Comparing crystals that contain zinc by volume per atom and formation energy

The table below lists the volume per atom and formation energy of 8 crystals that contain zinc, all calculated with MACE-MPA-0+D3(BJ) in MACE 0.3.16.

```
crystal        structure  volume per atom (Å³)  formation energy (eV/atom)
ZnPb2Te2S           P3m1                34.062                      -0.249
ZnCdTe2           P6_3mc                31.785                      -0.352
Mg5ZnHg2Te4S4         P1                27.576                      -0.771
ZnCdSe2             P3m1                25.750                      -0.610
Zn3Cd3Se5S          P3m1                25.158                      -0.637
Zn4Se3S               Cc                21.953                      -0.727
Na2ZnSiO4         C222_1                12.851                      -2.327
Mg3ZnO4             C2/m                 9.466                      -2.605
```

Of all the crystals here, ZnPb2Te2S has the highest formation energy, at -0.249 eV/atom, and Mg3ZnO4 the lowest formation energy, at -2.605 eV/atom. The formation energy and the volume per atom move together for most of these crystals, a higher formation energy generally coming with a larger volume per atom.

One pair that breaks the pattern is Zn3Cd3Se5S and Mg5ZnHg2Te4S4. Although Zn3Cd3Se5S has a higher formation energy (-0.637 eV/atom, compared with -0.771 eV/atom for Mg5ZnHg2Te4S4), its volume per atom is smaller (25.158 Å³, compared with 27.576 Å³). Among the 3 crystals that contain tellurium, the mean formation energy comes to -0.457 eV/atom, whereas the other crystals average -1.381 eV/atom.